We calculated the density and transverse speed of sound of 8 crystals of space group Fm-3m with LDA in VASP 6.6.1. The table gives the values.

| crystal | density (g/cm³) | transverse speed of sound (km/s) |
|---|---|---|
| Cs2NaAlF6 | 4.9 | 2.229 |
| SrHf2PbO6 | 9.2 | 3.349 |
| Cs2NaBiF6 | 5.7 | 1.980 |
| LiAg7 | 10.0 | 1.991 |
| Mg6SiTe2C | 3.6 | 3.151 |
| Ba6GeSnO2 | 5.9 | 2.193 |
| Ba2TiSnO6 | 6.8 | 4.000 |
| Cs2TeCl6 | 3.9 | 1.573 |

LiAg7 gave the highest density of all the crystals listed (10.0 g/cm³), and Mg6SiTe2C gave the lowest density (3.6 g/cm³). Within this set, knowing the density of a crystal said little about its transverse speed of sound. Among the crystals in the table, 3 contain caesium. Their mean density came to 4.8 g/cm³, while the remaining crystals averaged 7.1 g/cm³.